## A survey of density and volume per atom in crystals of three elements

For 14 crystals of three elements, the density and volume per atom were calculated with PBE, using GPAW 26.7.0. The results are collected in the table that follows. The mean atomic mass in the table is not a result of the calculations. It follows directly from the chemical formula. Because PBE typically yields slightly larger volumes than measurement, its densities tend to be slightly underestimated.

```
crystal           density (g/cm³)  mean atomic mass (u)  volume per atom (Å³)
Ga3InAs4 (Amm2)             5.108                 77.96                25.343
AlIn5Sb6 (Cm)               5.257                110.97                35.051
Mn5CdSe6 (C2/m)             5.855                 71.74                20.348
V2CO (P-6m2)                5.951                 32.47                 9.061
Cd6SeS5 (P-3m1)             5.991                 76.14                21.106
Y2AgGe2 (P4/mbm)            6.543                 86.19                21.873
Sr2IrO4 (I4/mmm)            7.236                 61.64                14.145
GaInN2 (P4/mmm)             7.648                 53.14                11.538
ZnCd5O6 (C2/m)              7.728                 60.29                12.953
Si2Pb3C3 (P3m1)             7.732                 89.23                19.161
SiGePb4 (P4/mmm)            8.405                154.92                30.606
InAuSn (P3m1)               9.581                143.50                24.870
NbW2C3 (P-3m1)             12.827                 82.77                10.716
HfTa2C3 (C2/m)             13.709                 96.07                11.636
```

Crystals with a higher mean atomic mass tend, on the whole, to have a larger volume per atom as well. The tendency does not hold everywhere. For HfTa2C3, the mean atomic mass is 96.07 u, above the 76.14 u of Cd6SeS5, but the volume per atom of HfTa2C3, 11.636 Å³, is smaller than that of Cd6SeS5, 21.106 Å³. The volume per atom ranges from 9.061 Å³ for V2CO to 35.051 Å³ for AlIn5Sb6.